We calculated the density of states near the Fermi level, volume per atom, formation energy and density of 11 crystals that contain zirconium with revTPSS, using VASP. The results are summarized in the table.

```
crystal     structure  DOS within 0.2 eV of the Fermi level (states/eV per atom)  volume per atom (Å³)  formation energy (eV/atom)  density (g/cm³)
ZrWC2            Pmm2                                                        0.8                11.719                       -0.13           10.595
ZrTaC            P3m1                                                        1.0                15.076                       -0.64           10.434
ZrRh        CsCl type                                                        0.9                17.361                       -0.73            9.284
ZrTaSiGe         Pmmm                                                        0.5                17.016                       -0.45            9.097
ZrTe        NiAs type                                                        0.3                23.411                       -0.97            7.761
Zr2NbCN2        P-3m1                                                        0.3                11.842                       -1.35            7.371
ZrTe        rock salt                                                        1.0                24.684                       -0.58            7.360
ZrGeN2         P4/mmm                                                        0.4                12.033                       -0.61            6.619
Zr2VC3          P-3m1                                                        0.4                11.534                       -0.80            6.465
ZrTe      zinc blende                                                        1.6                33.758                       -0.01            5.382
Zr2AlC       P6_3/mmc                                                        0.3                17.198                       -0.76            5.345
```

In most cases, a crystal whose density of states near the Fermi level is higher also has a higher formation energy. One exception is ZrTaC. Its density of states near the Fermi level of 1.0 states/eV per atom is higher than the 0.5 states/eV per atom of ZrTaSiGe, but its formation energy, -0.64 eV/atom, is lower than that of ZrTaSiGe, -0.45 eV/atom. The same kind of exception appears for ZrRh and ZrGeN2. Of the two, ZrRh has the higher density of states near the Fermi level, 0.9 states/eV per atom against 0.4 states/eV per atom, but its formation energy is lower: -0.73 eV/atom against -0.61 eV/atom for ZrGeN2. Taking only the 3 crystals that contain tellurium, the density of states near the Fermi level averages 1.0 states/eV per atom. The remaining crystals average 0.6 states/eV per atom.